A table of maximum atomic spin moments for crystals that contain oxygen

Here we summarize TPSS calculations in VASP 6.6.1 of the maximum atomic spin moments for 13 crystals that contain oxygen. We took the structures as relaxed with r2SCAN and did not relax them again. Note that the mean atomic mass comes from the formula alone, not from the calculations. Calculations of this kind do not show whether all of these crystals can be made. Some of them exist only on paper.

| crystal | max. spin moment of an atom (μB) | mean atomic mass (u) |
|---|---|---|
| AlFeBi2O6 (R3) | 3.99 | 59.68 |
| Ca2VO4 (I4/mmm) | 0.78 | 27.87 |
| Sr2CrO4 (I4/mmm) | 1.85 | 41.60 |
| Hf3VO8 (P-4m2) | 1.04 | 59.53 |
| Hf2TiVO8 (Imm2) | 0.94 | 48.65 |
| TiBO3 (R-3c) | 0.93 | 21.33 |
| Mg2Mn3O8 (C2/m) | 2.76 | 26.26 |
| MnCdO3 (I4/mcm) | 2.64 | 43.07 |
| Ir3WO8 (Immm) | 0.09 | 74.04 |
| VInO3 (R3c) | 1.80 | 42.75 |
| Hf2NbVO8 (I-4) | 1.77 | 52.40 |
| Hf2NbVO8 (Cmm2) | 1.74 | 52.40 |
| Y3VO6 (P-62m) | 1.72 | 41.37 |

In this table there is no clear relation between the maximum atomic spin moment and the mean atomic mass. Of all the crystals listed, AlFeBi2O6 has the largest maximum atomic spin moment (3.99 μB) and Ir3WO8 the smallest (0.09 μB).